The elastic constant C12 and maximum atomic spin moment of crystals that contain manganese

The table below lists the elastic constant C12 and maximum atomic spin moment of 15 crystals that contain manganese, calculated with PBE in VASP 6.6.1.

| crystal | C12 (GPa) | max. spin moment of an atom (μB) |
|---|---|---|
| MnFe2Si (Heusler) | 231.6 | 2.50 |
| MnCo (CsCl type) | 145.6 | 2.85 |
| MnGaFePt (F-43m) | 166.4 | 3.05 |
| MnPtSi (half-Heusler) | 127.2 | 3.25 |
| MnAlCoCu (P4mm) | 116.6 | 3.39 |
| MnRh (CsCl type) | 144.7 | 3.48 |
| MnNi2Sb (Heusler) | 137.8 | 3.58 |
| MnRh2Sn (Heusler) | 168.1 | 3.80 |
| MnPtSb (half-Heusler) | 97.0 | 3.87 |
| MnAu (CsCl type) | 106.3 | 3.88 |
| MnPd3 (Cu3Au type) | 129.7 | 3.94 |
| MnS (rock salt) | 24.7 | 4.08 |
| MgMnO2 (P3m1) | 94.3 | 4.38 |
| MnZnSO (P3m1) | 69.1 | 4.42 |
| NaMnF3 (cubic perovskite) | 39.2 | 4.58 |

The elastic constant C12 is highest for MnFe2Si, where it reaches 231.6 GPa, and lowest for MnS, where it comes to 24.7 GPa. In most cases, a crystal with a higher elastic constant C12 has a smaller maximum atomic spin moment, though this should be read as a tendency rather than a strict rule. Looking closely, MnRh2Sn and MnPtSi do not fit the pattern. The elastic constant C12 is 168.1 GPa for MnRh2Sn and 127.2 GPa for MnPtSi, while the maximum atomic spin moment is 3.80 μB for MnRh2Sn and 3.25 μB for MnPtSi, so the maximum atomic spin moment of MnRh2Sn is larger. We see the same kind of departure in MnNi2Sb and MnAlCoCu. Of the two, MnNi2Sb has the higher elastic constant C12, with 137.8 GPa against 116.6 GPa for MnAlCoCu, and yet the maximum atomic spin moment of MnNi2Sb, 3.58 μB, is larger than that of MnAlCoCu, 3.39 μB.